**Sheets that contain gallium: mean nearest-neighbour distance, layer spacing and energy above the bulk**

In this section I turn to 10 sheets that contain gallium. Their mean nearest-neighbour distance, layer spacing and energy above the bulk, as listed below, come from calculations with MACE-MPA-0+D3(BJ) that I carried out in MACE.

| crystal | form | mean nearest-neighbour distance (Å) | layer spacing (Å) | energy above the bulk (J/m²) |
|---|---|---|---|---|
| Ga4TeSeS2 | 2 layers | 2.44 | 7.99 | 0.33 |
| Al2GaTe3 | 2 layers | 2.58 | 7.65 | 0.27 |
| GaInS2 | 3 layers | 2.45 | 8.14 | 0.33 |
| GaSe | 3 layers | 2.45 | 8.05 | 0.34 |
| GaInS3 | 2 layers | 2.34 | 9.43 | 0.35 |
| GaInSeS | 4 layers | 2.52 | 8.17 | 0.33 |
| Al2GaInTeSe3 | 4 layers | 2.50 | 8.21 | 0.26 |
| Ga2TeSe | 4 layers | 2.50 | 8.02 | 0.37 |
| GaTlTeSe | 4 layers | 2.63 | 8.55 | 0.45 |
| Ga2SeS | 3 layers | 2.41 | 8.04 | 0.33 |

I have looked for a pattern linking mean nearest-neighbour distance and layer spacing in these data and found none that is clear. The mean nearest-neighbour distance ranges from 2.34 Å for GaInS3 to 2.63 Å for GaTlTeSe.